The 7 crystals of two elements considered here were each calculated with HSE12, using the unnamed code, and their mean nearest-neighbour distance and minimum direct gap are collected in the table.

```
crystal           mean nearest-neighbour distance (Å)  minimum direct gap (eV)
TeO3 (R-3c)                                    1.8959                     3.61
CaO (rock salt)                                2.3949                     6.26
PbSe (rock salt)                               3.0835                     0.93
Ga2Te5 (I4/m)                                  2.6940                     1.91
Y2O3 (P-3m1)                                   2.2612                     6.58
Y2S3 (P-3m1)                                   2.7192                     3.34
Y2Se3 (P-3m1)                                  2.8311                     2.55
```

Among the crystals in the table, PbSe has the largest mean nearest-neighbour distance, at 3.0835 Å, and TeO3 has the smallest mean nearest-neighbour distance, at 1.8959 Å. On the whole, a larger minimum direct gap is accompanied by a smaller mean nearest-neighbour distance.

An exception is CaO. Its minimum direct gap (6.26 eV) is larger than that of TeO3 (3.61 eV), yet its mean nearest-neighbour distance, 2.3949 Å, is larger than the 1.8959 Å of TeO3. A steady rise in mean nearest-neighbour distance is seen when one element is exchanged for the one below it in its group: Y2O3 2.2612 Å, Y2S3 2.7192 Å, Y2Se3 2.8311 Å.